## The bulk modulus, volume per atom, elastic constant C11 and density of crystals of three elements

For 8 crystals of three elements, we calculated the bulk modulus, volume per atom, elastic constant C11 and density with LDA in SIESTA, and the results are listed in the table.

<table>
<tr><th>crystal</th><th>bulk modulus (GPa)</th><th>volume per atom (Å³)</th><th>C11 (GPa)</th><th>density (g/cm³)</th></tr>
<tr><td>NbVN2 (P-3m1)</td><td>355.91</td><td>9.4</td><td>538</td><td>7.57</td></tr>
<tr><td>TiNiSn (half-Heusler)</td><td>158.28</td><td>16.5</td><td>275</td><td>7.56</td></tr>
<tr><td>InCuO2 (P6_3/mmc)</td><td>143.39</td><td>13.3</td><td>186</td><td>6.56</td></tr>
<tr><td>Li2CuGe (F-43m)</td><td>74.39</td><td>12.4</td><td>109</td><td>5.02</td></tr>
<tr><td>ReTeS (R3m)</td><td>64.51</td><td>19.7</td><td>147</td><td>9.73</td></tr>
<tr><td>Bi4Te3Se3 (R-3m)</td><td>47.58</td><td>30.3</td><td>91</td><td>7.97</td></tr>
<tr><td>Mg4AsCl5 (P-62m)</td><td>41.94</td><td>23.9</td><td>55</td><td>2.43</td></tr>
<tr><td>Al4Se3S (P3m1)</td><td>33.53</td><td>23.4</td><td>100</td><td>3.35</td></tr>
</table>

Of all the crystals listed, NbVN2 has the highest bulk modulus (355.91 GPa) and Al4Se3S the lowest (33.53 GPa). On the whole, elastic constant C11 and bulk modulus move in the same direction here. Crystals with a higher elastic constant C11 mostly show a higher bulk modulus. A counterexample is ReTeS, which has a higher elastic constant C11 than Li2CuGe (147 GPa against 109 GPa) and still a bulk modulus that is lower (64.51 GPa against 74.39 GPa).